Table of calculated electron affinity, band gap and ionisation energy: films with (0001) faces

Below are 7 films with (0001) faces, each with its electron affinity, band gap and ionisation energy as calculated with r2SCAN in VASP. Before these calculations, we relax all crystal structures with LDA.

```
crystal	crystal structure	film	electron affinity (eV)	band gap (eV)	ionisation energy (eV)
Gd2O3(0001)	P-3m1	5.8 Å	2.202	3.87	6.1
MgSnO3(0001)	R-3	18.6 Å	2.566	3.75	6.3
K3P(0001)	P6_3/mmc	19.4 Å	1.408	0.63	2.0
GeO2(0001)	P3_121	11.2 Å	4.863	3.80	8.7
Si3N4(0001)	P6_3/m	4.3 Å	4.339	1.62	6.0
Si15Sb2N18(0001)	–	7 Å, Sb at the surface	3.626	1.80	5.4
GeS2(0001)	P3_221	9.2 Å	5.252	1.64	6.9
```

The ionisation energy ranges from 2.0 eV for K3P(0001) to 8.7 eV for GeO2(0001). The table shows a tendency for the electron affinity to increase along with the ionisation energy. Gd2O3(0001) departs from this tendency: its ionisation energy is higher than that of Si15Sb2N18(0001) (6.1 eV against 5.4 eV), yet its electron affinity is smaller (2.202 eV against 3.626 eV). The 3 crystals that contain oxygen have a mean ionisation energy of 7.0 eV, the others a mean of 5.1 eV. Gd2O3(0001) and Si3N4(0001) have nearly the same ionisation energy (6.1 eV and 6.0 eV) but clearly different values of the electron affinity (2.202 eV and 4.339 eV).